This table gives calculated values of the electron affinity, band gap and ionisation energy for 11 films that contain zinc, obtained with PBE in VASP 6.6.1.

```
crystal,crystal structure,film,electron affinity (eV),band gap (eV),ionisation energy (eV)
Ca4ZnO5(110),I4/m,15.9 Å,1.33,2.276,3.602
Mg2ZnO3(001),Immm,4.5 Å,3.54,0.368,3.909
MnZnTeO(11-20),P3m1,7.8 Å,4.01,0.778,4.792
ZnHg4Se5(11-20),R3m,8.7 Å,4.71,0.743,5.449
ZnCdTe2(11-20),P3m1,6.8 Å,3.60,1.901,5.503
Zn2TeSe(11-20),P3m1,8.4 Å,3.70,1.845,5.542
Zn2Cd3TeSe4(010),Cm,6.5 Å,4.02,1.551,5.574
ZnCd2Se3(100),I-4m2,6.4 Å,4.11,1.487,5.601
ZnSe(110),zinc blende,14.2 Å,4.10,1.580,5.683
MgZn3O4(11-20),P3m1,6.6 Å,4.15,1.761,5.914
ZnWO4(010),P2/c,11.6 Å,4.23,3.007,7.241
```

No crystal in the table exceeds the ionisation energy of ZnWO4(010), which is 7.241 eV, and none falls below that of Ca4ZnO5(110), which is 3.602 eV. As a rule, a larger electron affinity goes with a higher ionisation energy, though not in every case. ZnHg4Se5(11-20) and ZnSe(110) run against this tendency. Although the electron affinity of ZnHg4Se5(11-20) is larger, 4.71 eV as against 4.10 eV, its ionisation energy (5.449 eV) is lower than that of ZnSe(110) (5.683 eV). Similar electron affinities do not imply similar ionisation energies. Mg2ZnO3(001) has an electron affinity of 3.54 eV and ZnCdTe2(11-20) one of 3.60 eV, yet their ionisation energies are 3.909 eV and 5.503 eV.